For 9 films that contain nickel we calculated the work function, density of states near the Fermi level and maximum atomic spin moment with PBE, using SIESTA. The results are collected in the table below.

| crystal | crystal structure | film | work function (eV) | DOS within 0.2 eV of the Fermi level (states/eV per atom) | max. spin moment of an atom (μB) |
|---|---|---|---|---|---|
| MnFe2Ni(110) | Pmmm | 4.1 Å | 3.80 | 1.1 | 3.87 |
| Fe2NiO3(001) | I4/mmm | 19.5 Å | 3.92 | 0.6 | 3.70 |
| V2Ni5Mo3Si5(110) | – | 10 Å, V at the surface | 4.24 | 1.4 | 2.18 |
| Fe2CoNi(110) | P4/mmm | 8.1 Å | 4.41 | 0.7 | 2.97 |
| BeFeNi2(110) | P4/mmm | 3.6 Å | 4.60 | 0.9 | 3.00 |
| FeNi6Pt(111) | – | 8 Å, Fe at the surface | 4.84 | 1.4 | 3.16 |
| FeNi3(111) | Cu3Au type | 6.1 Å | 4.87 | 0.9 | 3.00 |
| Ni2Cu(111) | – | 12 Å, Cu at the surface | 4.97 | 1.3 | 0.65 |
| CoNiPt2(110) | Pmmm | 4.4 Å | 5.25 | 1.6 | 2.07 |

Of the crystals considered, MnFe2Ni(110) has the largest maximum atomic spin moment, at 3.87 μB, whereas Ni2Cu(111), at 0.65 μB, has the smallest. Crystals with a larger maximum atomic spin moment generally have a smaller work function. The comparison of FeNi6Pt(111) with V2Ni5Mo3Si5(110) runs counter to this trend. Although FeNi6Pt(111) has the larger maximum atomic spin moment of the two (3.16 μB against 2.18 μB), its work function is larger (4.84 eV against 4.24 eV). The mean maximum atomic spin moment is 3.28 μB for the 6 crystals that contain iron and 1.63 μB for those that do not.